Here we compare refractive indices for 6 crystals of three elements. The values come from calculations with PBE+D3(BJ), run in Quantum ESPRESSO 7.5. Structure relaxation was done separately, with PBEsol. One column is different. The mean atomic mass comes from the formula, not from the calculations.

| crystal | structure | long-wavelength refractive index | mean atomic mass (u) |
|---|---|---|---|
| Be4Te3Se | P-43m | 2.69 | 62 |
| Be2TeSe | P-4m2 | 2.62 | 56 |
| Rb2SnCl6 | Fm-3m | 1.71 | 56 |
| Al3InN4 | P3m1 | 2.29 | 31 |
| MgZnO2 | P3m1 | 1.93 | 30 |
| Li3Cl2F | I4/mmm | 1.64 | 18 |

Mean atomic mass and refractive index tend to move together. Where the mean atomic mass is higher, the refractive index is mostly higher. Rb2SnCl6 goes against this. Its mean atomic mass is higher than that of Al3InN4, 56 u against 31 u. Yet its refractive index is lower: 1.71 against 2.29.